**Elastic constant C11, bulk modulus and minimum optical phonon frequency of crystals that contain nitrogen: calculated values**

Below, 11 crystals that contain nitrogen are listed together with their elastic constant C11, bulk modulus and minimum optical phonon frequency, which were obtained from GFN1-xTB calculations in tblite.

| crystal | structure | C11 (GPa) | bulk modulus (GPa) | min. optical phonon at Γ (cm⁻¹) |
|---|---|---|---|---|
| Si5CN8 | I-4 | 344.86 | 241 | 237.98 |
| TiSi5N8 | F-43m | 378.76 | 216 | 225.79 |
| B4As2PN | P-42m | 351.65 | 186 | 207.01 |
| Si5SnN8 | R-3m | 449.67 | 230 | 184.31 |
| V4C3N | Pm-3m | 394.84 | 208 | 181.91 |
| Si4GeSnN8 | R3m | 424.47 | 212 | 176.61 |
| AlB3P2N2 | R3m | 292.55 | 173 | 143.55 |
| HfSi4GeN8 | F-43m | 305.01 | 193 | 133.95 |
| ScGa5N6 | R3 | 166.19 | 102 | 84.09 |
| FeB3N4 | P-6m2 | 644.32 | 125 | −574.83 |
| B6PN5 | P-6m2 | 663.10 | 119 | −875.14 |

The highest bulk modulus in the table is found for Si5CN8 (241 GPa), the lowest for ScGa5N6 (102 GPa). Where the bulk modulus is higher, the minimum optical phonon frequency is mostly higher too. An exception is found in Si4GeSnN8 and B4As2PN: the bulk modulus of Si4GeSnN8 is higher (212 GPa against 186 GPa), yet its minimum optical phonon frequency is lower (176.61 cm⁻¹ against 207.01 cm⁻¹). A mean bulk modulus of 218 GPa is found for the 5 crystals that contain silicon, compared with 152 GPa for the rest. Where a phonon frequency in the table is negative, it is imaginary, and the structure is thereby shown not to be stable in this form.